Using SevenNet-l3i5+D3(BJ) in SevenNet 0.13.0, we obtained the density, bulk modulus and volume per atom of 8 crystals of four elements. The table shows them.

| crystal | structure | density (g/cm³) | bulk modulus (GPa) | volume per atom (Å³) |
|---|---|---|---|---|
| MgZnSi2O6 | Pmc2_1 | 4.829 | 256.17 | 8.32 |
| Cd4SiSnO8 | P2/m | 7.125 | 157.42 | 12.06 |
| Ba3Hf2SnO9 | P-3m1 | 7.864 | 157.64 | 14.52 |
| GeSnSe2S2 | P1 | 4.348 | 13.34 | 26.31 |
| Hg3Bi2S2Cl8 | C2/m | 5.665 | 31.55 | 26.72 |
| BeCd3Te2Se2 | P3m1 | 5.545 | 47.37 | 28.42 |
| In6Te3Se2S | Cm | 5.990 | 21.39 | 29.15 |
| Bi4Te2Se3S | Pm | 7.586 | 27.36 | 29.77 |

MgZnSi2O6 has the highest bulk modulus, 256.17 GPa. GeSnSe2S2 has the lowest bulk modulus, 13.34 GPa. The bulk modulus largely runs against the volume per atom. Crystals with a larger volume per atom mostly show a lower bulk modulus. BeCd3Te2Se2 and GeSnSe2S2 go against this trend. The volume per atom of BeCd3Te2Se2 is larger (28.42 Å³ against 26.31 Å³). Yet its bulk modulus is higher: 47.37 GPa against 13.34 GPa.